Point defects in crystals that contain oxygen: distance to the site's neighbours, density of states near the Fermi level and change in volume per atom

Here we have calculated the distance to the site's neighbours, density of states near the Fermi level and change in volume per atom for 6 point defects in crystals that contain oxygen, using PBE as the method and Quantum ESPRESSO as the program, and collected the results in a table.

| crystal | crystal structure | defect | mean distance to neighbours (Å) | DOS within 0.4 eV of the Fermi level (states/eV per atom) | change in volume (%) |
|---|---|---|---|---|---|
| CuO | P4_2/mmc | 6.25% N | 1.91 | 0.6 | −0.5 |
| CoPtO2 | R-3m | 25% Fe, −2.25% biaxial strain in the (0001) plane | 1.90 | 0.4 | 0.4 |
| LiNiO2 | I4_1/amd | Mg-doped, cell of 32 atoms | 2.04 | 0.4 | 1.3 |
| Ba2MgReO6 | Fm-3m | 16.7% N | 2.07 | 0.0 | 1.3 |
| NbO | Pm-3m | 8.33% Sb | 2.29 | 0.4 | 2.7 |
| Na5In3O4 | Pmm2 | 16.7% Pb | 2.46 | 0.1 | 2.9 |

- Reading down the column, we find that the change in volume per atom is largest for Na5In3O4 with 16.7% Pb, at 2.9 %, and smallest for CuO with 6.25% N, at −0.5 %.
- As a rule of thumb for this table, a larger distance to the site's neighbours mostly comes with a larger change in volume per atom, even if not every pair of crystals follows it.
- An exception can be found in CuO with 6.25% N and CoPtO2 with 25% Fe. With 1.91 Å, CuO with 6.25% N has a larger distance to the site's neighbours than CoPtO2 with 25% Fe with 1.90 Å, yet its change in volume per atom (−0.5 %) is smaller than the change in volume per atom of CoPtO2 with 25% Fe (0.4 %).